# Band gap and formation energy for crystals that contain cadmium

Below are the band gap and formation energy of 12 crystals that contain cadmium. These were computed, not measured. We used PBEsol as run in Quantum ESPRESSO. We did not calculate the mean atomic mass. We read it off the chemical formula.

```
crystal             band gap (eV)  formation energy (eV/atom)  mean atomic mass (u)
Be3CdF8 (C2/m)              5.201                       −2.71                    24
V2Cd2O7 (C2/m)              2.394                       −1.99                    40
Mg2Zn3CdS6 (P31m)           2.114                       −0.97                    46
Cd2SiGeO6 (R3)              2.008                       −1.81                    42
Na2CdS2 (Ibam)              1.693                       −0.89                    45
Mg3Cd2O5 (I4/mmm)           0.785                       −1.98                    38
V2ZnCdS7 (C2)               0.397                       −0.51                    46
Cd4SiSnO8 (C2/m)            0.307                       −1.51                    52
Al2CdPd (Heusler)           0.000                       −0.18                    68
Cd6AsP3 (R-3m)              0.000                        0.15                    84
CdNiSn2 (P-3m1)             0.000                       −0.15                   102
Cd2Fe3Co3C2 (P4mm)          0.000                        0.09                    59
```

Band gap and mean atomic mass tended to move in opposite directions. A larger band gap usually came with a lower mean atomic mass. Compare Mg2Zn3CdS6 with Mg3Cd2O5. The band gap of Mg2Zn3CdS6 was 2.114 eV, that of Mg3Cd2O5 was 0.785 eV. The mean atomic mass came to 46 u and 38 u. So the mean atomic mass of Mg2Zn3CdS6 was higher, against the tendency.